Calculations with r2SCAN+D3(BJ) in VASP 6.6.1 give the minimum direct gap and ionisation energy of 11 sheets that contain bromine. The table collects the results.

| crystal | form | minimum direct gap (eV) | ionisation energy (eV) |
|---|---|---|---|
| NbS2Br2 | single layer | 1.9 | 5.88 |
| SbBr3 | 4 layers | 2.9 | 6.87 |
| InBr3 | single layer | 3.6 | 7.65 |
| BiBr3 | single layer | 3.5 | 7.47 |
| NbSeSBr2 | single layer | 1.5 | 5.80 |
| La2GeBr2 | 2 layers | 0.7 | 4.88 |
| ZrBrN | 3 layers | 2.2 | 6.69 |
| CdBr2 | single layer | 4.0 | 7.60 |
| CdGeBr6 | single layer | 1.9 | 7.29 |
| BiBrO | 2 layers | 3.0 | 7.44 |
| IrBr3 | 2 layers | 1.9 | 5.97 |

On the whole, the minimum direct gap is larger where the ionisation energy is higher. This is a tendency, not a law. Not every pair follows this. CdGeBr6 has an ionisation energy of 7.29 eV, and ZrBrN one of 6.69 eV. The minimum direct gap of CdGeBr6 is smaller, however, at 1.9 eV compared with 2.2 eV. Among these crystals, the ionisation energy of InBr3 is highest, namely 7.65 eV. That of La2GeBr2 is lowest, namely 4.88 eV.